Distance to the site's neighbours and change in volume per atom of point defects in crystals that contain magnesium

The table lists the distance to the site's neighbours and change in volume per atom of 12 point defects in crystals that contain magnesium. We calculate all values with MACE-MPA-0 in MACE 0.3.16.

```
crystal     crystal structure                                            defect  mean distance to neighbours (Å)  change in volume (%)
Y2Mg                      R32                        La-doped, cell of 24 atoms                            3.515                 0.661
Mg3InAg4                 R-3m                        Cu-doped, cell of 32 atoms                            3.046                −0.892
MgAl2InSi2             Pmn2_1                        Sb-doped, cell of 24 atoms                            3.033                 4.079
MgCu2Sn              P6_3/mmc                        Pb-doped, cell of 24 atoms                            3.033                 1.371
K2Mg2SbAs                C2/c                         S-doped, cell of 24 atoms                            2.689                −0.143
Mg2ZnO3                  Immm                                          16.7% As                            2.670                27.710
Mg2BiAsO6                Cmcm                         S-doped, cell of 40 atoms                            2.498                 2.915
MgTe                 wurtzite                         P-doped, cell of 36 atoms                            2.473                −1.034
Mg3Zn2O5                 R-3m                        In-doped, cell of 40 atoms                            2.198                 2.607
MgMoO4                   C2/m                         P-doped, cell of 48 atoms                            2.173                 3.147
MgNi4O8                  R-3m                        Ag-doped, cell of 26 atoms                            2.110                 4.275
MgZnO2                    R3m  25% Li, +0.8% biaxial strain in the (0001) plane                            2.035                 0.385
```

At 3.515 Å, the distance to the site's neighbours of La-doped Y2Mg is the largest distance to the site's neighbours in the table. The smallest distance to the site's neighbours belongs to MgZnO2 with 25% Li, with 2.035 Å. In this table, the change in volume per atom and the distance to the site's neighbours show no clear relation.